A table of point defects in crystals that contain iron and their density of states near the Fermi level and maximum atomic spin moment

This table collects 12 point defects in crystals that contain iron together with their density of states near the Fermi level and maximum atomic spin moment. The values come from calculations with HSE06, run in the unnamed plane-wave code. The crystal structures themselves come from an earlier relaxation with r2SCAN, a separate method.

| crystal | crystal structure | defect | DOS within 0.4 eV of the Fermi level (states/eV per atom) | max. spin moment of an atom (μB) |
|---|---|---|---|---|
| Ba3FeBi2O9 | P-3m1 | O interstitial, cell of 31 atoms | 0.06 | 4.037 |
| FeGe2 | I4/mcm | As-doped, cell of 24 atoms | 0.24 | 2.649 |
| FeCo2Si | Heusler | Sb-doped, cell of 32 atoms | 0.11 | 3.344 |
| BaFeO3 | P6_3/mmc | Mn-doped, cell of 30 atoms | 0.10 | 4.074 |
| ZrFe4P2 | P4_2/mnm | P vacancy, cell of 27 atoms | 0.34 | 3.066 |
| Sr2Fe2Se2OF2 | I4/mmm | Fe interstitial, cell of 37 atoms | 0.01 | 3.486 |
| Fe | fcc | far pair of Al dopants, cell of 27 atoms | 0.49 | 3.175 |
| Fe5SiB2 | I4/mcm | Co-doped, cell of 32 atoms | 0.28 | 2.877 |
| FePt3 | P4/mmm | Pd-doped, cell of 32 atoms | 0.48 | 3.903 |
| FeNi3 | Cu3Au type | Re-doped, cell of 32 atoms | 0.21 | 3.521 |
| FeIr4 | I4/m | Al-doped, cell of 30 atoms | 0.52 | 3.630 |
| Fe6Ge2B | P-62m | Sb-doped, cell of 27 atoms | 0.34 | 2.905 |

The density of states near the Fermi level runs from 0.01 states/eV per atom for the Fe interstitial in Sr2Fe2Se2OF2 up to 0.52 states/eV per atom for Al-doped FeIr4. For this set of crystals, there is no clear link between the density of states near the Fermi level and the maximum atomic spin moment. On average, the density of states near the Fermi level is 0.06 states/eV per atom for the 3 crystals that contain oxygen and 0.33 states/eV per atom for the remaining ones.